Crystals of space group P-4m2: effective electron mass, band gap and effective hole mass

For 10 crystals of space group P-4m2, the effective electron mass, band gap and effective hole mass were calculated with GLLB-SC, using GPAW. The results are given in the following table. Structural relaxation had been carried out earlier with PBEsol, not with the method of these calculations.

| crystal | electron mass (mₑ) | band gap (eV) | hole mass (mₑ) |
|---|---|---|---|
| ZnBeS2 | 0.44 | 5.0 | 0.48 |
| CdZnS2 | 0.19 | 2.8 | 0.40 |
| ZnCd2HgS4 | 0.15 | 1.8 | 0.35 |
| Al2AsP | 0.31 | 2.2 | 0.34 |
| Be2TeSe | 0.34 | 3.0 | 0.33 |
| ZnHgS2 | 0.12 | 1.5 | 0.27 |
| GaBP2 | 0.26 | 0.7 | 0.26 |
| ZnCd2HgSe4 | 0.07 | 0.9 | 0.17 |
| Si7Ge8Sn | 0.30 | 0.6 | 0.16 |
| ZnCd2HgTe4 | 0.06 | 0.9 | 0.14 |

- The largest effective hole mass in the table is that of ZnBeS2, at 0.48 mₑ, and the smallest is that of ZnCd2HgTe4, at 0.14 mₑ.
- In general, the band gap is larger where the effective hole mass is larger.
- An exception is found in ZnCd2HgS4 and Be2TeSe: the effective hole mass of ZnCd2HgS4 is larger (0.35 mₑ against 0.33 mₑ), but its band gap of 1.8 eV is smaller than the 3.0 eV of Be2TeSe.
- Of the crystals listed, 4 contain sulfur. Their mean effective hole mass is 0.38 mₑ, while that of the others is 0.23 mₑ.